# Table of band gap and median optical transition energy for crystals of space group I-4

The following table summarises band gap and median optical transition energy for 10 crystals of space group I-4. The values were computed in GPAW at the PBEsol level.

```
crystal      band gap (eV)  median optical transition energy (eV)
GeCO4                  4.4                                 10.415
Na2AlBS4               3.6                                  6.374
GeSnO4                 2.8                                  8.261
NaAlAgBS4              2.2                                  5.947
AlAg2BS4               2.0                                  5.529
Sc2CuAgS4              1.3                                  3.955
MgBeGe2P4              1.1                                  4.134
Mg2SiSnAs4             1.0                                  3.543
ZrZnCuAgSe4            0.8                                  3.474
MgCuAgSiSe4            0.6                                  4.332
```

The median optical transition energy and the band gap tend to rise together, with a higher median optical transition energy usually accompanied by a larger band gap. One departure from this is found for MgCuAgSiSe4 compared with Sc2CuAgS4. The median optical transition energy is higher for MgCuAgSiSe4 (4.332 eV against 3.955 eV), but the band gap is smaller (0.6 eV against 1.3 eV).

Averaged over the 3 crystals that contain germanium, the median optical transition energy is 7.603 eV. For the remaining crystals the average is 4.736 eV. The highest median optical transition energy in the table is found for GeCO4 (10.415 eV), the lowest for ZrZnCuAgSe4 (3.474 eV). Measured band gaps are usually larger than those calculated with PBEsol.